We calculated the effective hole mass and minimum direct gap of 12 crystals of space group Pnma that contain oxygen with PBEsol. The calculations used VASP 6.6.1. The table gives the results.

```
crystal,hole mass (mₑ),minimum direct gap (eV)
Y2Se2O,0.643,1.578
MgZrO3,0.863,4.026
YAlO3,0.985,5.683
LaLuO3,1.097,4.161
BaCeO3,1.218,2.225
SnSeO4,1.270,2.724
In2SnO5,1.516,0.973
ZnIn2O4,1.610,0.753
PbCO3,1.669,3.334
ZrGeO3,1.696,2.163
AlPO4,1.811,5.517
La2TiO5,2.117,3.538
```

The largest minimum direct gap in the table belongs to YAlO3 (5.683 eV). The smallest minimum direct gap belongs to ZnIn2O4 (0.753 eV). Here, knowing the effective hole mass says little about the minimum direct gap.